# Calculated lattice parameter b, lattice parameter c and formation energy of crystals of space group P2/m that contain ruthenium

The table lists lattice parameter b, lattice parameter c and formation energy for 7 crystals of space group P2/m that contain ruthenium. All values were obtained from PBEsol calculations in CP2K 2026.2.

| crystal | b (Å) | c (Å) | formation energy (eV/atom) |
|---|---|---|---|
| TiNi2RuSi8 | 3.7792 | 7.50 | -0.328 |
| NiPdRu2Si8 | 3.8974 | 6.98 | -0.343 |
| CoNiRu2Si8 | 3.8123 | 6.98 | -0.377 |
| NiIrRu2Si8 | 3.9291 | 6.92 | -0.374 |
| Al5Cu2Ru3 | 3.0530 | 6.66 | -0.544 |
| Ru5Si3Ge2 | 2.9623 | 6.64 | -0.490 |
| Al5Ni2Ru3 | 3.0281 | 6.50 | -0.677 |

Lattice parameters c range from 6.50 Å for Al5Ni2Ru3 to 7.50 Å for TiNi2RuSi8. The data show a tendency for lattice parameter c to be larger where formation energy is higher. An exception is NiIrRu2Si8, whose formation energy of -0.374 eV/atom exceeds that of CoNiRu2Si8 (-0.377 eV/atom), yet whose lattice parameter c (6.92 Å) is smaller than that of CoNiRu2Si8 (6.98 Å).